## Heat capacity at 300 K, density and entropy at 298 K of crystals that contain lithium

This report covers 6 crystals that contain lithium. Their heat capacity at 300 K, density and entropy at 298 K were obtained from PBEsol calculations carried out with Quantum ESPRESSO 7.5.

```
crystal     structure  isobaric heat capacity at 300 K (J/(K·mol of atoms))  density (g/cm³)  entropy at 298 K (J/(K·mol of atoms))
LiHg        CsCl type                                                 24.60            9.934                                   39.7
LiPd2Sn       Heusler                                                 23.93            9.201                                   35.1
Li2AuSn         F-43m                                                 23.61            8.215                                   33.9
LiI       zinc blende                                                 23.43            3.505                                   41.1
Li2AgGe         F-43m                                                 23.29            5.468                                   30.1
LiMgN    half-Heusler                                                 18.48            2.457                                   13.9
```

A higher density is usually found in the crystals with a higher heat capacity at 300 K, although not in every case. An example that breaks the trend is LiI, which has a higher heat capacity at 300 K than Li2AgGe (23.43 J/(K·mol of atoms) and 23.29 J/(K·mol of atoms)) but a density that is lower (3.505 g/cm³ and 5.468 g/cm³). The highest density belongs to LiHg (9.934 g/cm³), the lowest density to LiMgN (2.457 g/cm³). With nearly equal heat capacity at 300 K (23.61 J/(K·mol of atoms) and 23.43 J/(K·mol of atoms)), Li2AuSn and LiI still end up with quite different values of the density, 8.215 g/cm³ and 3.505 g/cm³.